In this table, 9 crystals of space group Pm appear with their formation energy, density of states near the Fermi level and density. None of the numbers were measured. All were calculated with LDA in VASP 6.6.1.

| crystal | formation energy (eV/atom) | DOS within 0.2 eV of the Fermi level (states/eV per atom) | density (g/cm³) |
|---|---|---|---|
| FeCoPt2B4 | −0.2589 | 0.236 | 12.5 |
| Co2Pt2Si3Ge | −0.6719 | 0.238 | 10.5 |
| AgAu5Sn2 | −0.0775 | 0.262 | 15.3 |
| Cu5AgSn2 | 0.0197 | 0.263 | 9.7 |
| Ni2PdRuGe4 | −0.3740 | 0.325 | 9.1 |
| Hf2NiPtSi4 | −0.5994 | 0.336 | 9.8 |
| Zr2TaWSi4 | −0.5883 | 0.593 | 8.8 |
| Mn3Mo3Sn2 | 0.1587 | 0.848 | 10.0 |
| Ti5Nb3 | 0.0885 | 1.231 | 6.5 |

Across the table, a lower density is mostly found in crystals whose density of states near the Fermi level is higher. Not every pair follows this. Mn3Mo3Sn2 has a higher density of states near the Fermi level than Ni2PdRuGe4, 0.848 states/eV per atom against 0.325 states/eV per atom, yet its density is higher: 10.0 g/cm³ against 9.1 g/cm³. Of all entries, AgAu5Sn2 has the highest density (15.3 g/cm³) and Ti5Nb3 the lowest (6.5 g/cm³).